With MACE-MPA-0 in MACE, we calculate the elastic constant C33, volume per atom, elastic constant C11 and shear modulus of 18 crystals that contain platinum and list them below.

| crystal | structure | C33 (GPa) | volume per atom (Å³) | C11 (GPa) | shear modulus (GPa) |
|---|---|---|---|---|---|
| MnPtBi | P4_2/mmc | 155.2 | 22.12 | 120 | 24.7 |
| GaIn3Pt2 | P-4m2 | 109.5 | 21.65 | 118 | 22.1 |
| ScPtSn2 | P4/mmm | 126.3 | 20.50 | 101 | 20.6 |
| CdAu2Pt2Ge | P-6m2 | 192.7 | 17.56 | 160 | 10.6 |
| Al2CuPt2 | P3m1 | 261.1 | 16.06 | 201 | 42.5 |
| AlInPt6 | P4/mmm | 266.8 | 15.90 | 257 | 65.0 |
| NbAl2Pt | I-4m2 | 271.0 | 15.63 | 226 | 57.7 |
| NiCuPtMo9 | P4mm | 287.5 | 14.92 | 302 | 58.7 |
| Fe2Co2Au3Pt | P4mm | 168.1 | 14.81 | 202 | 47.3 |
| CoPtSi4 | P4/mmm | 204.0 | 14.55 | 207 | 31.8 |
| Pt3IrSi4 | I4mm | 387.7 | 14.34 | 286 | 68.3 |
| Al2CoPt | P3m1 | 293.9 | 14.26 | 205 | 50.5 |
| FeNi3Pt4 | P-4m2 | 315.7 | 13.66 | 301 | 81.6 |
| MnFeNiPt | R3m | 276.6 | 12.92 | 242 | 61.1 |
| NiCu2Pt | R-3m | 270.8 | 12.90 | 297 | 65.4 |
| CaMgPt3O8 | R3m | 159.4 | 12.82 | 220 | 38.9 |
| Fe3Ni4Pt | R-3m | 375.1 | 12.08 | 308 | 80.2 |
| FeCoNi9Pt | P4mm | 310.5 | 11.47 | 301 | 100.1 |

Where the elastic constant C33 is higher, the shear modulus tends to be higher too. Compare Al2CoPt and AlInPt6. The elastic constant C33 of Al2CoPt is higher, 293.9 GPa against 266.8 GPa, but its shear modulus is lower: 50.5 GPa against 65.0 GPa. Compare also CdAu2Pt2Ge and MnPtBi: the elastic constant C33 is 192.7 GPa for CdAu2Pt2Ge and 155.2 GPa for MnPtBi, so CdAu2Pt2Ge has the higher elastic constant C33. The shear modulus, however, is lower for CdAu2Pt2Ge (10.6 GPa) than for MnPtBi (24.7 GPa). The elastic constant C33 is highest for Pt3IrSi4 and lowest for GaIn3Pt2: 387.7 GPa against 109.5 GPa. On average, the elastic constant C33 is 306.0 GPa for the 6 crystals that contain nickel and 216.3 GPa for the others.